This entry holds the density of states near the Fermi level and distance to the site's neighbours of 10 tin-doped crystals that contain nitrogen, as calculated with PBE in VASP.

```json
[
  {"crystal": "Zr3MoN4", "crystal structure": "P-6m2", "defect": "Sn-doped, cell of 32 atoms", "DOS within 0.4 eV of the Fermi level (states/eV per atom)": 0.59, "mean distance to neighbours (Å)": 2.384},
  {"crystal": "TaNb2CN2", "crystal structure": "P3m1", "defect": "Sn-doped, cell of 24 atoms", "DOS within 0.4 eV of the Fermi level (states/eV per atom)": 0.41, "mean distance to neighbours (Å)": 2.425},
  {"crystal": "TiN", "crystal structure": "rock salt", "defect": "Sn-doped, cell of 32 atoms", "DOS within 0.4 eV of the Fermi level (states/eV per atom)": 0.39, "mean distance to neighbours (Å)": 2.166},
  {"crystal": "Zr2AlN", "crystal structure": "P6_3/mmc", "defect": "Sn-doped, cell of 32 atoms", "DOS within 0.4 eV of the Fermi level (states/eV per atom)": 0.38, "mean distance to neighbours (Å)": 3.139},
  {"crystal": "ZrTiN2", "crystal structure": "R-3m", "defect": "Sn-doped, cell of 28 atoms", "DOS within 0.4 eV of the Fermi level (states/eV per atom)": 0.37, "mean distance to neighbours (Å)": 2.213},
  {"crystal": "Hf2TiCN2", "crystal structure": "P-3m1", "defect": "Sn-doped, cell of 24 atoms", "DOS within 0.4 eV of the Fermi level (states/eV per atom)": 0.36, "mean distance to neighbours (Å)": 2.251},
  {"crystal": "ZrN", "crystal structure": "rock salt", "defect": "Sn-doped, cell of 32 atoms", "DOS within 0.4 eV of the Fermi level (states/eV per atom)": 0.33, "mean distance to neighbours (Å)": 2.345},
  {"crystal": "ZrHf3N4", "crystal structure": "Pm-3m", "defect": "Sn-doped, cell of 32 atoms", "DOS within 0.4 eV of the Fermi level (states/eV per atom)": 0.32, "mean distance to neighbours (Å)": 2.288},
  {"crystal": "ZrHfCN", "crystal structure": "R3m", "defect": "Sn-doped, cell of 28 atoms", "DOS within 0.4 eV of the Fermi level (states/eV per atom)": 0.26, "mean distance to neighbours (Å)": 2.350},
  {"crystal": "AlGaAsN", "crystal structure": "P3m1", "defect": "Sn-doped, cell of 36 atoms", "DOS within 0.4 eV of the Fermi level (states/eV per atom)": 0.16, "mean distance to neighbours (Å)": 2.533}
]
```

Across these crystals, the density of states near the Fermi level does not follow the distance to the site's neighbours in any obvious way. The distance to the site's neighbours is largest for Sn-doped Zr2AlN, with 3.139 Å, and smallest for Sn-doped TiN, with 2.166 Å. Sn-doped Zr3MoN4 and Sn-doped ZrHfCN have nearly the same distance to the site's neighbours (2.384 Å and 2.350 Å), but their densities of states near the Fermi level differ clearly, 0.59 states/eV per atom against 0.26 states/eV per atom. The 3 crystals that contain titanium have a mean distance to the site's neighbours of 2.210 Å, the others one of 2.495 Å.